For 8 single layers, the electron affinity, mean nearest-neighbour distance, ionisation energy and band gap were calculated with PW91, using Quantum ESPRESSO 7.5, and the results are collected in the table.

```
crystal   electron affinity (eV)  mean nearest-neighbour distance (Å)  ionisation energy (eV)  band gap (eV)
MgBr2                      2.697                               2.6990                   7.467            4.8
KBiCl4                     4.856                               2.7924                   7.536            2.7
CaHgCl4                    5.224                               2.7327                   7.787            2.6
WMoS4                      4.198                               2.4159                   5.888            1.7
InSe                       4.617                               2.6769                   6.008            1.4
InTe                       4.171                               2.8504                   5.473            1.3
Sc2PbTe4                   4.596                               2.9806                   5.485            0.9
PbSb2Te4                   4.432                               3.1097                   5.199            0.8
```

Of all crystals in the table, CaHgCl4 has the highest ionisation energy, at 7.787 eV, and PbSb2Te4 the lowest, at 5.199 eV. As a rule, where the ionisation energy is higher, the band gap is larger too. The ionisation energy of CaHgCl4 is higher than that of MgBr2, 7.787 eV compared with 7.467 eV, and still its band gap is smaller: 2.6 eV for CaHgCl4, 4.8 eV for MgBr2. The 3 crystals that contain tellurium have a mean ionisation energy of 5.386 eV, the others one of 6.937 eV. MgBr2 and KBiCl4 sit almost level in ionisation energy (7.467 eV and 7.536 eV), while their band gap values, 4.8 eV and 2.7 eV, are well apart.